Band gap, volume per atom and density in a set of crystals of four elements

The table below lists band gap, volume per atom and density for 10 crystals of four elements, all calculated with r2SCAN+D3(BJ)-ATM in the unnamed plane-wave code.

| crystal | structure | band gap (eV) | volume per atom (Å³) | density (g/cm³) |
|---|---|---|---|---|
| KLaZr2O6 | P4/mmm | 3.624 | 14.025 | 5.40 |
| Sr2CaRu3O9 | P4/mmm | 0.000 | 12.003 | 6.11 |
| KBa4P3O | I4/mcm | 1.558 | 29.123 | 4.42 |
| Y2TaNbO8 | P1 | 3.204 | 11.819 | 6.79 |
| NaLuSeS | I4_1md | 2.267 | 22.170 | 5.79 |
| K2TaBiO6 | Amm2 | 0.000 | 13.543 | 6.92 |
| LiBiTeO6 | Imma | 0.842 | 15.310 | 5.30 |
| BaSrTi2O6 | R3m | 2.582 | 12.376 | 5.59 |
| ZrNb2SnS8 | P3m1 | 0.000 | 21.298 | 4.24 |
| Al2InP2N | P3m1 | 0.000 | 18.422 | 3.68 |

For Y2TaNbO8 the volume per atom is 11.819 Å³, the smallest in the set, whereas KBa4P3O reaches 29.123 Å³, the largest. In general, a higher density goes with a smaller volume per atom in this table. An exception shows up with NaLuSeS, whose density of 5.79 g/cm³ is higher than that of LiBiTeO6 (5.30 g/cm³). Its volume per atom, 22.170 Å³, is nonetheless larger than the 15.310 Å³ of LiBiTeO6. With a mean atomic mass of 77.25 u against 48.83 u, the atoms of NaLuSeS are heavier than those of LiBiTeO6. That alone explains why NaLuSeS ends up denser even though each atom takes up more room. For the 7 entries that contain oxygen, the mean volume per atom comes to 15.457 Å³. The remaining crystals average 20.630 Å³.